## Linear thermal expansion coefficient at 300 K, elastic constant C11 and mean nearest-neighbour distance of crystals of three elements

The table summarizes the linear thermal expansion coefficient at 300 K, elastic constant C11 and mean nearest-neighbour distance computed for 8 crystals of three elements, using the PET-OMAD-S method as implemented in UPET 0.3.1.

\begin{tabular}{lrrrr}
\hline
crystal & structure & linear thermal expansion at 300 K (×10⁻⁶/K) & C11 (GPa) & mean nearest-neighbour distance (Å) \\
\hline
MgCdAg2 & Heusler & 22.57 & 85 & 2.8498 \\
ZrAlCu2 & Heusler & 13.03 & 161 & 2.6715 \\
SrAg2Si2 & I4/mmm & 16.02 & 135 & 2.6290 \\
Zn4Te3Se & P-4m2 & 10.56 & 89 & 2.5686 \\
ZnHgSe2 & P-4m2 & 5.50 & 89 & 2.5027 \\
CaPd2P2 & I4/mmm & 14.12 & 185 & 2.4676 \\
LaScO3 & P-6m2 & 12.16 & 161 & 2.1982 \\
ZnGeN2 & R-3m & 11.10 & 455 & 2.0770 \\
\hline
\end{tabular}

- In most cases, the elastic constant C11 is lower where the mean nearest-neighbour distance is larger.
- This tendency is not followed by ZrAlCu2 and ZnHgSe2. Although the mean nearest-neighbour distance of ZrAlCu2 is larger (2.6715 Å against 2.5027 Å), its elastic constant C11 of 161 GPa is higher than the 89 GPa of ZnHgSe2.
- With 2.8498 Å, the mean nearest-neighbour distance of MgCdAg2 is the largest in the set. The smallest mean nearest-neighbour distance, 2.0770 Å, is calculated for ZnGeN2.